Crystals that contain cobalt: elastic constant C13, shear modulus and formation energy

We report the elastic constant C13, shear modulus and formation energy of 11 crystals that contain cobalt, calculated at the MACE-MPA-0 level with MACE 0.3.16. These results do not establish that every crystal listed can be made, and some are known only from calculations.

| crystal | C13 (GPa) | shear modulus (GPa) | formation energy (eV/atom) |
|---|---|---|---|
| CoPd8 (I4/mmm) | 135.45 | 56.02 | 0.01 |
| Co3Ru2W (P3m1) | 152.42 | 98.25 | 0.17 |
| Ga2Fe3Co3Ir2 (P4mm) | 172.29 | 88.78 | -0.15 |
| InFeCo4NiSb (R-3m) | 101.04 | 44.46 | 0.08 |
| FeCoNi (P3m1) | 92.36 | 65.64 | 0.03 |
| VCoP2 (P6_3/mmc) | 146.90 | 94.50 | -0.63 |
| CdFeCo2 (P4/mmm) | 120.46 | 68.35 | 0.13 |
| TiNbCo6 (P-6m2) | 128.23 | 78.34 | -0.18 |
| Co2Ag3 (R-3m) | 61.91 | 40.67 | 0.38 |
| La2TiCoS6 (P4/mmm) | 52.12 | 26.36 | -1.33 |
| Mn2CoNiSb2 (R3m) | 64.22 | 61.74 | -0.20 |

Across the set, elastic constant C13 spans 52.12 GPa (La2TiCoS6) to 172.29 GPa (Ga2Fe3Co3Ir2). A higher shear modulus mostly goes with a higher elastic constant C13, though not in every case. For FeCoNi and CoPd8, the trend is reversed: 65.64 GPa against 56.02 GPa in shear modulus, but 92.36 GPa against 135.45 GPa in elastic constant C13, so the elastic constant C13 of FeCoNi is lower. The 3 crystals that contain nickel have a mean elastic constant C13 of 85.87 GPa, the others 121.22 GPa.